Below are 7 crystals that contain selenium with their formation energy and mean nearest-neighbour distance. All values were calculated with PET-OMat-S using UPET.

| crystal | structure | formation energy (eV/atom) | mean nearest-neighbour distance (Å) |
|---|---|---|---|
| Pb3TeSe2 | C2/c | -0.5061 | 3.1196 |
| Cd3TeSe2 | P-3m1 | -0.4040 | 2.9137 |
| Zn3CdSe4 | P-43m | -0.6775 | 2.5191 |
| CuSe2 | Pa-3 | -0.0845 | 2.4443 |
| AlCuSe2 | I-42d | -0.6253 | 2.4297 |
| Zn2SeS | P6_3mc | -0.7524 | 2.3907 |
| Fe2SeS | C222 | -0.1750 | 2.2136 |

Formation energy does not follow mean nearest-neighbour distance in any clear way across these crystals.